## Computed values for crystals of space group P6_3/mmc: volume per atom and density

Calculations with LDA in VASP 6.6.1 give the volume per atom and density of the 8 crystals of space group P6_3/mmc listed in the table below. The mean atomic mass in the table is not a result of the calculations. It follows directly from the formula.

| crystal | volume per atom (Å³) | density (g/cm³) | mean atomic mass (u) |
|---|---|---|---|
| Sr | 48.9 | 2.98 | 87.62 |
| CaO | 15.6 | 2.99 | 28.04 |
| CaSe | 29.9 | 3.31 | 59.52 |
| SrO | 19.3 | 4.45 | 51.81 |
| GaSe | 23.6 | 5.24 | 74.35 |
| BaO | 24.0 | 5.30 | 76.66 |
| Nb2SnC | 15.3 | 8.61 | 79.13 |
| Mn | 10.6 | 8.62 | 54.94 |

Of all the crystals in the table, Sr has the largest volume per atom, 48.9 Å³, and Mn the smallest, 10.6 Å³. Crystals with a higher density tend to have a smaller volume per atom, though the rule is not without exceptions. One departure from the rule is found in BaO, whose density of 5.30 g/cm³ is higher than the 2.99 g/cm³ of CaO, while its volume per atom of 24.0 Å³ is larger than the 15.6 Å³ of CaO. The atoms of BaO take up more room than those of CaO, yet BaO is denser. The explanation is that its atoms are heavier on average, at 76.66 u against 28.04 u, and since density is mean atomic mass over volume per atom, the mass wins. Sr and CaO have nearly the same density, 2.98 g/cm³ and 2.99 g/cm³, but clearly different volume per atom: 48.9 Å³ for Sr and 15.6 Å³ for CaO.